Listed below are the effective electron mass and band gap of 6 crystals that contain selenium. All values were calculated at the r2SCAN+rVV10 level, with VASP used throughout.

```
crystal       structure  electron mass (mₑ)  band gap (eV)
MnSe          rock salt                0.94            1.4
MgPbSe2              Cm                0.16            0.9
ZrSnSe3S           P3m1                0.43            0.9
Pb4Bi4Te5Se5         Pm                0.22            0.9
WMo3Te6Se2         P3m1                0.78            0.4
TiSn2Se4S2        P-3m1                0.55            0.3
```

Within this table, the effective electron mass shows no recognisable trend with the band gap. The effective electron mass ranges from 0.16 mₑ for MgPbSe2 to 0.94 mₑ for MnSe.